## Computed surface energy and mean nearest-neighbour distance for films with (110) faces that contain gallium

We report here the surface energy and mean nearest-neighbour distance of 10 films with (110) faces that contain gallium, each calculated with SevenNet-0 in SevenNet.

\begin{tabular}{lrrrr}
\hline
crystal & crystal structure & film & surface energy (J/m²) & mean nearest-neighbour distance (Å) \\
\hline
GaN(110) & zinc blende & 11.0 Å & 1.584 & 1.931 \\
LiGaS2(110) & I-42d & 8.0 Å & 0.454 & 2.284 \\
AgGaS2(110) & I-42d & 10.0 Å & 0.351 & 2.335 \\
GaFe3(110) & Fm-3m & 8.0 Å & 1.483 & 2.447 \\
ZnGaNi2(110) & P4/mmm & 8.1 Å & 1.145 & 2.465 \\
ScAl2GaP4(110) & P4/mmm & 12.9 Å & 0.455 & 2.495 \\
GaCo2Sn(110) & P4/mmm & 8.6 Å & 0.913 & 2.514 \\
MnGa(110) & P4/mmm & 9.6 Å & 1.317 & 2.627 \\
Li2GaAu(110) & F-43m & 6.5 Å & 0.577 & 2.628 \\
Ta2AlGa(110) & Pmmm & 9.3 Å & 1.632 & 2.754 \\
\hline
\end{tabular}

Comparing the mean nearest-neighbour distance with the surface energy across the table reveals no clear trend. At 2.754 Å, the mean nearest-neighbour distance of Ta2AlGa(110) is the largest in the table. That of GaN(110), 1.931 Å, is the smallest. MnGa(110) and Li2GaAu(110) have nearly the same mean nearest-neighbour distance (2.627 Å and 2.628 Å) but clearly different surface energies (1.317 J/m² and 0.577 J/m²).